For 11 point defects in crystals that contain molybdenum, the maximum shift of a host atom, gap between filled and empty levels and outward shift of the neighbours were calculated with PBEsol, using the unnamed code, and are given below.

\begin{tabular}{lrrrrr}
\hline
crystal & crystal structure & defect & max. shift of a host atom (Å) & gap between filled and empty levels (eV) & mean outward shift of neighbours (Å) \\
\hline
MoTe4Br & – & Mo vacancy, sheet, cell of 35 atoms & 0.7 & 0.82 & 0.013 \\
WMoO6 & P4/nmm & O vacancy (next to 1 Mo), cell of 31 atoms & 0.6 & 0.00 & 0.604 \\
CaMo2PbO8 & I-4 & Ca-on-Mo antisite (site 2 of 2), cell of 24 atoms & 0.6 & 1.15 & 0.451 \\
Na2MoO4 & spinel & O vacancy, cell of 27 atoms & 0.3 & 1.42 & 0.346 \\
Sr2ZnMoO6 & I4/m & O vacancy (6-fold site), cell of 29 atoms & 0.3 & 0.00 & 0.082 \\
KMo3Se3 & P6\_3/m & Mo vacancy, cell of 27 atoms & 0.3 & 0.00 & -0.032 \\
LiGaMo2O8 & P-1 & O vacancy (site 6 of 8), cell of 23 atoms & 0.3 & 1.37 & -0.145 \\
Ba3SrMo4O16 & P1 & O vacancy (site 2 of 16), cell of 23 atoms & 0.3 & 1.20 & 0.057 \\
WMo2Si6 & C222 & Si vacancy (next to 2 Mo, 5 Si and 3 W), cell of 35 atoms & 0.2 & 0.00 & -0.059 \\
Mo5Te2Se8 & – & Te vacancy (site 2 of 2), sheet, cell of 29 atoms & 0.2 & 0.80 & -0.015 \\
WMoS4 & – & W vacancy, sheet, cell of 35 atoms & 0.1 & 0.12 & 0.035 \\
\hline
\end{tabular}

In this set of crystals, the gap between filled and empty levels gave no clear indication of the maximum shift of a host atom. Of the crystals in the table, 3 contain tungsten. Their gap between filled and empty levels averaged 0.04 eV, whereas the others averaged 0.84 eV.